# Calculated change in volume per atom and distance to the site's neighbours of point defects in crystals that contain tin

This table contains calculated change in volume per atom and distance to the site's neighbours for 14 point defects in crystals that contain tin. Method: PBEsol. Program: VASP 6.6.1.

```
crystal     crystal structure                      defect  change in volume (%)  mean distance to neighbours (Å)
SnPb4Te5                 R-3m                    8.33% In                  -0.8                           3.1445
NaSnSb                 P6_3mc  Se-doped, cell of 24 atoms                  -0.6                           3.0822
ThCoSn                  P-62m  In-doped, cell of 27 atoms                  -0.1                           3.0703
PbSnS2                   R-3m  Se-doped, cell of 28 atoms                   0.9                           2.9733
BaSn5                  P6/mmm                      20% Ge                  -4.3                           2.9619
MgCu4Sn                 F-43m  Sb-doped, cell of 24 atoms                   0.4                           2.9417
CuAg2Sn                    Pm                      25% Au                   2.3                           2.9008
CuAuSn2                    R3  Ag-doped, cell of 24 atoms                  -0.1                           2.7738
ZnSnSb2                 I-42d                      25% Al                  -2.8                           2.6755
Si4GeSn3                P-43m                    12.5% Ga                   0.6                           2.5561
Ge4Sn                    Imm2                    12.5% As                   1.5                           2.4874
Si5Ge4Sn3                P3m1                    11.1% Ga                  -1.5                           2.4351
InSnBrO3                 Pmmm  Sb-doped, cell of 24 atoms                   0.4                           2.0841
Ba2SrSn3O9             P4/mmm  Fe-doped, cell of 30 atoms                  -2.4                           1.9566
```

Sorting the entries by distance to the site's neighbours does not bring the change in volume per atom into any clear order. Although Se-doped PbSnS2 and BaSn5 with 20% Ge are close in distance to the site's neighbours, at 2.9733 Å and 2.9619 Å, they differ clearly in change in volume per atom, at 0.9 % and -4.3 %. The largest distance to the site's neighbours in the table belongs to SnPb4Te5 with 8.33% In (3.1445 Å), the smallest distance to the site's neighbours to Fe-doped Ba2SrSn3O9 (1.9566 Å).